This memo covers 8 films with (110) faces. Their surface energy and work function were calculated with GPAW using PBEsol, and the results are tabulated below.

```
crystal	crystal structure	film	surface energy (J/m²)	work function (eV)
InCd(110)	P4/nmm	8.9 Å	0.55	4.099
FeNiPt2(110)	Pmmm	4.3 Å	2.01	5.267
Fe2PdPt(110)	Pmmm	4.3 Å	1.99	4.979
Ca3SnH2(110)	Cmcm	6.9 Å	0.85	2.897
NiCu(110)	P4/nmm	5.3 Å	2.28	4.916
IrSn2(110)	fluorite	11.2 Å	1.14	4.584
Ti2NbN3(110)	I4/mmm	6.4 Å	1.48	2.958
LuNiSb(110)	half-Heusler	10.9 Å	1.54	3.805
```

At the top of the range for surface energy is NiCu(110), with 2.28 J/m². At the bottom is InCd(110), with 0.55 J/m². There is a general tendency for the surface energy to be higher where the work function is larger. InCd(110) and Ti2NbN3(110) are an exception: the work function of InCd(110) is larger (4.099 eV against 2.958 eV), but its surface energy of 0.55 J/m² is lower than that of Ti2NbN3(110) (1.48 J/m²). Another exception concerns IrSn2(110) and LuNiSb(110). Although IrSn2(110) has the larger work function of the two, 4.584 eV as opposed to 3.805 eV, its surface energy of 1.14 J/m² is lower than the 1.54 J/m² found for LuNiSb(110). Averaged over the 3 crystals that contain nickel, the surface energy is 1.94 J/m². For the others the mean is 1.20 J/m².